## Computed values of mean nearest-neighbour distance, formation energy and density for crystals that contain antimony

Listed in the table are the mean nearest-neighbour distance, formation energy and density of 11 crystals that contain antimony, computed with PBEsol using the VASP code.

| crystal | structure | mean nearest-neighbour distance (Å) | formation energy (eV/atom) | density (g/cm³) |
|---|---|---|---|---|
| Cu6Sb3As | R-3m | 2.43 | 0.252 | 6.97 |
| WMoSbAsP2 | Cm | 2.42 | -0.191 | 8.89 |
| CdSnSb2 | R3m | 2.78 | 0.045 | 5.73 |
| EuSiSb2 | P3m1 | 2.70 | -0.003 | 5.68 |
| TaBe2SbAs4 | Pmm2 | 2.34 | 0.123 | 5.94 |
| AlGaIn2Sb2As2 | Pm | 2.55 | -0.165 | 5.23 |
| In3Ag5Sb4 | Pmm2 | 2.94 | 0.069 | 8.35 |
| Ga2In4Sb3As3 | P3m1 | 2.63 | -0.092 | 5.57 |
| Ba2InSbSe5 | Cmc2_1 | 2.77 | -1.195 | 5.73 |
| GaAlSb2 | F-43m | 2.65 | -0.111 | 4.88 |
| Cs2NbSbO6 | P4/mmm | 2.22 | -1.901 | 6.90 |

We looked for a connection between density and mean nearest-neighbour distance in these data but found none that is clear. Of all the crystals in the table, WMoSbAsP2 has the highest density, at 8.89 g/cm³, and GaAlSb2 the lowest density, at 4.88 g/cm³.

It should be kept in mind that these calculations cannot show whether each crystal can be made. Some exist only on paper.